We calculated the mean nearest-neighbour distance and density of 8 crystals with the zinc-blende structure that contain indium. The method was PET-MAD-S 1.6. The calculations ran in UPET. The mean atomic mass comes from the formula alone. No calculation was needed for it.

| crystal | mean nearest-neighbour distance (Å) | mean atomic mass (u) | density (g/cm³) |
|---|---|---|---|
| InBi | 2.9219 | 162 | 7.000 |
| InTe | 2.9962 | 121 | 4.860 |
| InSb | 2.8322 | 118 | 5.616 |
| InAs | 2.6426 | 95 | 5.545 |
| InP | 2.5564 | 73 | 4.706 |
| InSi | 2.6157 | 71 | 4.306 |
| AlIn | 2.7304 | 71 | 3.756 |
| InN | 2.1636 | 64 | 6.859 |

The largest mean nearest-neighbour distance in the table belongs to InTe, at 2.9962 Å. The smallest belongs to InN, at 2.1636 Å. Crystals with a higher mean atomic mass mostly have a larger mean nearest-neighbour distance as well. An exception is InP. Its mean atomic mass of 73 u is higher than the 71 u of AlIn. Its mean nearest-neighbour distance of 2.5564 Å is smaller than the 2.7304 Å of AlIn.